Here are the gap between filled and empty levels and maximum shift of a host atom I calculated for 7 silicon interstitials, using LDA as implemented in GPAW.

```
crystal	crystal structure	defect	gap between filled and empty levels (eV)	max. shift of a host atom (Å)
ZnSiN2	P3m1	Si interstitial, cell of 37 atoms	0.822	1.7
Si9Ge3N16	P1	Si interstitial, cell of 29 atoms	0.589	0.3
Si2Ge3SnN8	Pm	Si interstitial, cell of 29 atoms	0.427	0.9
Si3Ge	C2/m	Si interstitial, cell of 33 atoms	0.000	2.2
Si	diamond	Si interstitial, cell of 33 atoms	0.000	0.1
SiGe9	R3m	Si interstitial, cell of 31 atoms	0.000	0.3
NiSi3P4	I-42m	Si interstitial, cell of 33 atoms	0.000	1.7
```

The largest maximum shift of a host atom belongs to the Si interstitial in Si3Ge and the smallest maximum shift of a host atom belongs to the Si interstitial in Si, with values of 2.2 Å and 0.1 Å. The gap between filled and empty levels and the maximum shift of a host atom do not seem to be connected in any obvious way here.